A table of films that contain platinum with their work function and density of states near the Fermi level

The table below listed the work function and density of states near the Fermi level of 12 films that contain platinum, all calculated with PBEsol in CP2K 2026.2. Before these calculations, the crystal structures had been relaxed with PBE.

\begin{tabular}{lrrrr}
\hline
crystal & crystal structure & film & work function (eV) & DOS within 0.2 eV of the Fermi level (states/eV per atom) \\
\hline
Hf4CdPt(100) & C2/m & 5.8 Å & 4.01 & 2.11 \\
VPt2(001) & – & 13 Å, Pt at the surface & 5.35 & 1.15 \\
Cu2Pt3(111) & – & 12 Å, Cu at the surface & 4.79 & 1.14 \\
MnPt3(111) & Cu3Au type & 6.8 Å & 5.31 & 1.07 \\
TiPtSi2(100) & Pmn2\_1 & 5.4 Å & 4.49 & 0.97 \\
Al2Pt3(111) & – & 12 Å, Al at the surface & 4.70 & 0.65 \\
Pt3W(100) & I4/mmm & 7.8 Å & 5.53 & 0.63 \\
PtIrO4(100) & P-42\_1m & 9.1 Å & 6.81 & 0.59 \\
Ca2ZnPt(010) & Amm2 & 8.4 Å & 2.96 & 0.52 \\
Al6CuPt2(10-10) & P-3m1 & 10.8 Å & 4.39 & 0.41 \\
Pt3Te2Se4(100) & C2/m & 13.4 Å & 5.27 & 0.39 \\
Al3Pt2(0001) & P-3m1 & 15.7 Å & 4.27 & 0.18 \\
\hline
\end{tabular}

The largest work function in the table belonged to PtIrO4(100), at 6.81 eV, while Ca2ZnPt(010) had the smallest work function, at 2.96 eV. Knowing the work function of a crystal in this set did not tell us much about its density of states near the Fermi level.